Computed shear modulus, minimum optical phonon frequency and band gap of selected crystals of space group R3m

In the table, calculated values of the shear modulus, minimum optical phonon frequency and band gap are given for 7 crystals of space group R3m. The calculations were performed with Quantum ESPRESSO at the PBEsol level.

```
crystal,shear modulus (GPa),min. optical phonon at Γ (cm⁻¹),band gap (eV)
ScInS2,29.67,47.79,0.00
BaAsH,17.70,101.19,0.47
LiCoSeO,19.75,184.31,0.59
SrPH,24.98,162.87,0.60
InSiP,39.14,46.19,0.76
ZrGeC2,41.84,96.86,1.11
ScAl2GaN4,161.09,131.05,1.32
```

Among the crystals listed, the shear modulus is highest for ScAl2GaN4, at 161.09 GPa, and lowest for BaAsH, at 17.70 GPa. Crystals with a larger band gap tend to have a higher shear modulus as well. LiCoSeO goes against this: its band gap is larger than that of ScInS2 (0.59 eV against 0.00 eV), yet its shear modulus is lower (19.75 GPa against 29.67 GPa). With PBEsol, band gaps are generally obtained smaller than the measured values.